Product of resistivity and mean free path and formation energy for crystals that contain carbon

Listed here are 6 crystals that contain carbon with their product of resistivity and mean free path and formation energy. All values were calculated with PBEsol in VASP.

```
crystal   structure  resistivity × mean free path (×10⁻¹⁶ Ω m²)  formation energy (eV/atom)
Mn3ZnC        Pm-3m                                       9.958                       -0.05
Hf2CO         P-3m1                                      19.182                       -1.83
TiNbMoC2        R3m                                      14.621                       -0.59
TaVMoC2         R3m                                       7.971                       -0.44
TaW2CN2        Amm2                                      13.141                       -0.56
ZrHfAsC        P3m1                                      13.695                       -0.88
```

Among these crystals, the highest formation energy belongs to Mn3ZnC, at -0.05 eV/atom, and the lowest to Hf2CO, at -1.83 eV/atom. Across the table, formation energy and product of resistivity and mean free path tend to move in opposite directions: where the formation energy is higher, the product of resistivity and mean free path is mostly smaller. One case against the tendency: Mn3ZnC, with a higher formation energy than TaVMoC2 (-0.05 eV/atom against -0.44 eV/atom), has a product of resistivity and mean free path of 9.958 ×10⁻¹⁶ Ω m², which is larger than the 7.971 ×10⁻¹⁶ Ω m² of TaVMoC2.